# Calculated band gaps for crystals that contain hafnium

The band gaps shown here were calculated for 8 crystals that contain hafnium with VASP at the MS2 level. The geometries come from a prior relaxation with PBEsol. Unlike the other values, the mean atomic mass comes directly from the formula.

```
crystal,structure,mean atomic mass (u),band gap (eV)
HfSi5N8,I-4,30.8,3.748
HfSiO4,P2,45.1,4.980
HfTiSi4,Amm2,56.4,0.000
Hf3TiO8,Amm2,59.3,3.156
Ba2HfTiO6,Amm2,59.7,3.051
HfTiCN,R3m,63.1,0.000
Hf4Si4P2ICl,I4mm,87.5,0.000
Hf3Ta2Si,P6_3/mmc,154.2,0.000
```

Mean atomic mass and band gap mostly change in opposite directions, with higher mean atomic masses going along with smaller band gaps. Compare Ba2HfTiO6 and HfTiSi4. With 59.7 u, the mean atomic mass of Ba2HfTiO6 is higher than the 56.4 u of HfTiSi4, yet its band gap, 3.051 eV, is larger than 0.000 eV.